### Table of band gap and electron affinity for films that contain lead

This table covers band gap and electron affinity for 13 films that contain lead. The numbers come from calculations. They were run in GPAW with PBE0@PBE. A separate method was used for the structures. They were relaxed with PBEsol first.

\begin{tabular}{lrrrr}
\hline
crystal & crystal structure & film & band gap (eV) & electron affinity (eV) \\
\hline
Ge2SnPb3Te6(110) & – & 10 Å, Ge at the surface & 1.3 & 3.686 \\
Pb3Te2Se(110) & I4/mmm & 9.5 Å & 1.7 & 3.267 \\
Pb3TeSe2(110) & I4/mmm & 12.5 Å & 1.8 & 3.159 \\
PbTe(110) & rock salt & 13.6 Å & 1.8 & 3.515 \\
Pb5Te2Se3(100) & C2/m & 12.7 Å & 2.0 & 3.426 \\
Pb4TeSe2S(100) & C2/m & 14.2 Å & 2.1 & 3.815 \\
Pb2SeS(11-20) & R-3m & 8.5 Å & 2.4 & 2.976 \\
Ba2PbO4(001) & I4/mmm & 6.6 Å & 3.3 & 1.813 \\
CaPbTe2(11-20) & R-3m & 4.5 Å & 3.5 & 2.276 \\
BaPbH2Cl2(100) & – & 9 Å, Pb at the surface & 3.6 & 2.170 \\
WPbO4(001) & I4\_1/a & 9.0 Å & 5.1 & 3.057 \\
PbF2(010) & Pnma & 9.6 Å & 6.3 & 1.255 \\
Ca2PbF6(10-10) & P-3m1 & 6.8 Å & 6.8 & 1.492 \\
\hline
\end{tabular}

- The electron affinity tends to go against the band gap. Crystals whose band gap is larger mostly have an electron affinity that is smaller.
- Not every pair fits. Pb4TeSe2S(100) has the larger band gap, 2.1 eV compared with 1.7 eV for Pb3Te2Se(110). Its electron affinity, 3.815 eV, is larger than the 3.267 eV of Pb3Te2Se(110).
- 7 of the crystals contain tellurium. Their mean electron affinity is 3.306 eV. For the others it is 2.127 eV.
- The top value of the electron affinity belongs to Pb4TeSe2S(100): 3.815 eV. The bottom value belongs to PbF2(010): 1.255 eV.